**The band gaps of crystals of space group I4_1/a from calculation**

This table holds calculated band gaps for 6 crystals of space group I4_1/a. The calculations used RPBE and were run in VASP. For the structures, I used the result of a relaxation with PBE done before these runs. The mean atomic mass is fixed by the formula of each crystal, so it is not an output of the calculations.

| crystal | band gap (eV) | mean atomic mass (u) |
|---|---|---|
| AuReO4 | 1.6 | 75 |
| AgReO4 | 2.5 | 60 |
| BiAsO4 | 2.7 | 58 |
| ZrSnO4 | 3.1 | 46 |
| SrMoO4 | 3.7 | 41 |
| NaReO4 | 3.8 | 46 |

In this set, NaReO4 has the largest band gap and AuReO4 the smallest band gap, with values of 3.8 eV and 1.6 eV. Crystals with a larger band gap mostly have a lower mean atomic mass. Against this trend, NaReO4 has a mean atomic mass of 46 u, which is higher than the 41 u of SrMoO4, although its band gap of 3.8 eV is larger than the 3.7 eV of SrMoO4.